# Table of effective hole mass, effective electron mass and band gap for crystals that contain oxygen

The table below lists effective hole mass, effective electron mass and band gap for 11 crystals that contain oxygen, calculated with LAK in VASP. Before these calculations, all structures were relaxed with PBE. The mean atomic mass is fixed by the formula and is not an output of the calculations.

| crystal | structure | hole mass (mₑ) | mean atomic mass (u) | electron mass (mₑ) | band gap (eV) |
|---|---|---|---|---|---|
| Sn4BiSb3O14 | R-3m | 3.18 | 57.9 | 0.413 | 2.538 |
| LaYSc2O6 | R32 | 0.87 | 41.4 | 0.937 | 4.709 |
| Mg2Zn3O5 | R3m | 0.99 | 32.5 | 0.275 | 2.036 |
| LaScO3 | P3m1 | 1.94 | 46.4 | 1.012 | 4.029 |
| TiSiO4 | C2 | 1.61 | 23.3 | 2.342 | 4.158 |
| HfSi2GeO8 | I-4m2 | 2.07 | 36.3 | 0.405 | 2.118 |
| Ba3HfTi2O9 | P4mm | 1.24 | 55.3 | 0.769 | 2.227 |
| Li2TaNbO6 | C2 | 1.61 | 38.4 | 2.529 | 4.330 |
| Na2BiSbO4 | P1 | 1.25 | 55.1 | 0.457 | 1.714 |
| InB3O6 | C2 | 2.65 | 24.3 | 0.574 | 3.932 |
| BiSbAs2O10 | P-1 | 2.56 | 45.8 | 0.626 | 1.478 |

Of all entries, Li2TaNbO6 shows the largest effective electron mass (2.529 mₑ) and Mg2Zn3O5 the smallest (0.275 mₑ). There is a tendency for effective electron mass and band gap to go up together, with some exceptions. BiSbAs2O10 and Sn4BiSb3O14 go against this tendency. BiSbAs2O10 has the larger effective electron mass (0.626 mₑ against 0.413 mₑ), yet its band gap is smaller (1.478 eV against 2.538 eV).